The table lists the volume per atom, density and density of states near the Fermi level of 19 crystals that contain copper, calculated with optB88-vdW in VASP 6.6.1.

| crystal | structure | volume per atom (Å³) | density (g/cm³) | DOS within 0.2 eV of the Fermi level (states/eV per atom) |
|---|---|---|---|---|
| InCuTe2 | R3m | 31.0 | 5.800 | 0.16 |
| SrCuAgGe2 | I-4m2 | 20.4 | 6.568 | 0.33 |
| ScCu | CsCl type | 17.0 | 5.294 | 0.69 |
| Li6AlCu | P-6m2 | 16.5 | 1.667 | 0.39 |
| InCuPd2 | P3m1 | 16.4 | 9.922 | 0.48 |
| Cu3TeC | Pmmm | 15.7 | 6.994 | 0.69 |
| Al2CuPt | P3m1 | 15.0 | 8.662 | 0.37 |
| AlCuAgIr | P3m1 | 14.8 | 10.944 | 0.42 |
| NiCu2Sb | Heusler | 14.5 | 8.777 | 0.39 |
| Cu2Ag | I4/mmm | 13.9 | 9.347 | 0.30 |
| Cu2Ge | P-62m | 13.9 | 7.949 | 0.30 |
| Cu2PtRh | R3m | 13.6 | 12.941 | 1.12 |
| InCu5 | P-62m | 13.6 | 8.803 | 0.32 |
| AlCu | CsCl type | 13.4 | 5.605 | 0.34 |
| Cu2Pd | I4/mmm | 13.1 | 9.879 | 0.27 |
| Cu3Pt | Cu3Au type | 13.0 | 12.355 | 0.42 |
| Cu5Ag | P4/mmm | 12.9 | 9.095 | 0.30 |
| AlNiCu2 | P2/m | 12.1 | 7.279 | 0.43 |
| AlNiCu2 | Heusler | 12.1 | 7.305 | 0.41 |

No clear relation between density of states near the Fermi level and density is apparent in this table. Among these crystals, Cu2PtRh has the highest density of states near the Fermi level (1.12 states/eV per atom) and InCuTe2 the lowest density of states near the Fermi level (0.16 states/eV per atom).